Here we look at 13 point defects in crystals that contain sulfur. For each one, the maximum shift of a host atom, outward shift of the neighbours and defect formation energy were computed with SevenNet-l3i5+D3(BJ), using SevenNet 0.13.0, and the results are collected in the table.

<table>
<tr><th>crystal</th><th>crystal structure</th><th>defect</th><th>max. shift of a host atom (Å)</th><th>mean outward shift of neighbours (Å)</th><th>defect formation energy (eV)</th></tr>
<tr><td>BaPt2S3</td><td>P4_12_12</td><td>Ba vacancy, cell of 23 atoms</td><td>0.315</td><td>−0.01</td><td>5.7</td></tr>
<tr><td>MgCdS2</td><td>P3m1</td><td>Mg vacancy, cell of 35 atoms</td><td>0.244</td><td>−0.10</td><td>4.8</td></tr>
<tr><td>Zn2CdS3</td><td>R3</td><td>Cd vacancy (site 2 of 2), cell of 23 atoms</td><td>0.263</td><td>−0.25</td><td>3.6</td></tr>
<tr><td>HfSnS4</td><td>P-3m1</td><td>S-on-Sn antisite, cell of 24 atoms</td><td>0.127</td><td>−0.13</td><td>3.5</td></tr>
<tr><td>MoSeS</td><td>P-6m2</td><td>S vacancy, cell of 23 atoms</td><td>0.086</td><td>0.09</td><td>3.2</td></tr>
<tr><td>Sn4SeS7</td><td>Cm</td><td>Se-on-Sn antisite (site 4 of 4), cell of 24 atoms</td><td>0.164</td><td>−0.01</td><td>2.5</td></tr>
<tr><td>Ga2In2SeS3</td><td>P3m1</td><td>Ga vacancy (site 2 of 2), cell of 31 atoms</td><td>1.195</td><td>−0.54</td><td>2.1</td></tr>
<tr><td>Zn3HgS4</td><td>P-4m2</td><td>Hg vacancy, +1.2% biaxial strain in the (001) plane, cell of 31 atoms</td><td>0.312</td><td>−0.31</td><td>2.0</td></tr>
<tr><td>SnS2</td><td>P6_3mc</td><td>S vacancy (site 1 of 2), cell of 23 atoms</td><td>0.513</td><td>−0.02</td><td>1.7</td></tr>
<tr><td>GeSeS</td><td>I2_12_12_1</td><td>Ge-on-S antisite, cell of 36 atoms</td><td>0.420</td><td>−0.09</td><td>0.8</td></tr>
<tr><td>Cd4Hg2Se3S3</td><td>P3m1</td><td>Hg-on-Cd antisite (site 2 of 4), cell of 36 atoms</td><td>0.028</td><td>0.02</td><td>0.8</td></tr>
<tr><td>ZrHf3Se3S5</td><td>Cm</td><td>Se-on-S antisite (site 2 of 5), cell of 24 atoms</td><td>0.044</td><td>0.03</td><td>0.5</td></tr>
<tr><td>WMoSe2S2</td><td>Pm</td><td>Mo-on-W antisite (next to 4 S and 2 Se), cell of 24 atoms</td><td>0.014</td><td>0.00</td><td>−0.2</td></tr>
</table>

Start by finding the ends of the range. The Ga vacancy in Ga2In2SeS3 has the largest maximum shift of a host atom in the table, 1.195 Å, and the Mo-on-W antisite in WMoSe2S2 has the smallest maximum shift of a host atom, 0.014 Å. In this table, maximum shift of a host atom and outward shift of the neighbours tend to pull against each other, with a larger maximum shift of a host atom in most cases pairing with a smaller outward shift of the neighbours. The trend breaks for the Ba vacancy in BaPt2S3 and the S-on-Sn antisite in HfSnS4: the Ba vacancy in BaPt2S3 has a larger maximum shift of a host atom (0.315 Å, against 0.127 Å for the S-on-Sn antisite in HfSnS4), but the outward shift of the neighbours of the Ba vacancy in BaPt2S3 is larger, at −0.01 Å against −0.13 Å. Judging by maximum shift of a host atom alone, you might expect the trend to hold for the S vacancy in SnS2 and the Cd vacancy in Zn2CdS3, since the S vacancy in SnS2 has the larger maximum shift of a host atom (0.513 Å against 0.263 Å). It does not hold here either: the outward shift of the neighbours of the S vacancy in SnS2, −0.02 Å, is larger than the −0.25 Å found for the Cd vacancy in Zn2CdS3. The defect energies are for neutral defects, with atoms exchanged with the pure elements.